Crystals of two elements: minimum optical phonon frequency, Grüneisen parameter and transverse speed of sound

Below are the minimum optical phonon frequency, Grüneisen parameter and transverse speed of sound of 9 crystals of two elements. The calculations used PBEsol as implemented in VASP.

| crystal | structure | min. optical phonon at Γ (cm⁻¹) | Grüneisen parameter at 300 K | transverse speed of sound (km/s) |
|---|---|---|---|---|
| ScN | P6_3/mmc | 240.2 | 1.20 | 4.364 |
| ZrAl3 | Cu3Au type | 215.0 | 1.66 | 4.105 |
| VRh | P4/mmm | 177.8 | 2.29 | 3.345 |
| FeAs2 | Pnnm | 128.4 | 1.43 | 3.983 |
| HfSi | Cmcm | 118.1 | 1.61 | 3.093 |
| GaRh | P2_13 | 111.0 | 2.01 | 2.692 |
| SnC | wurtzite | 97.3 | 0.85 | 3.634 |
| Ge5C | I-4m2 | 65.7 | 0.77 | 3.127 |
| CaCl2 | Pbcn | 42.9 | 0.83 | 2.143 |

Crystals with a higher transverse speed of sound mostly have a higher minimum optical phonon frequency as well. The tendency does not hold for SnC and HfSi. Although SnC has a higher transverse speed of sound (3.634 km/s against 3.093 km/s), its minimum optical phonon frequency of 97.3 cm⁻¹ is lower than the 118.1 cm⁻¹ of HfSi. Of all entries, ScN has the highest minimum optical phonon frequency (240.2 cm⁻¹) and CaCl2 the lowest minimum optical phonon frequency (42.9 cm⁻¹).